# The band gaps of crystals of three elements

PySCF was used with revPBE to calculate the band gaps of 11 crystals of three elements. The table gives the results. The geometries were not relaxed in these runs. They had been relaxed with PBEsol before. The mean atomic mass comes from the formula alone. No calculation is needed for it.

```
crystal                    mean atomic mass (u)  band gap (eV)
AgAuI2 (R3m)                             139.66            0.4
Pb4Se3S (I4/mmm)                         137.22            0.2
Pb4Se3S (P4/mmm)                         137.22            0.2
CsGeI3 (cubic perovskite)                117.25            0.3
PtSeS (P2_1/c)                           102.04            1.0
Cs2BrCl (P4/mmm)                          95.29            5.2
In4As3P (P-43m)                           89.38            0.0
CsKSe3 (Cm)                               81.78            0.7
TaNbN2 (Pmm2)                             75.47            0.0
WMo2Si6 (C222)                            60.47            0.0
Si5PbN8 (F-43m)                           32.83            2.5
```

Of the crystals listed, 3 contain caesium. Their band gap averages 2.1 eV, against 0.5 eV for the others. Knowing the mean atomic mass of a crystal in this table says little about its band gap.

Band gaps from revPBE usually fall short of measured ones.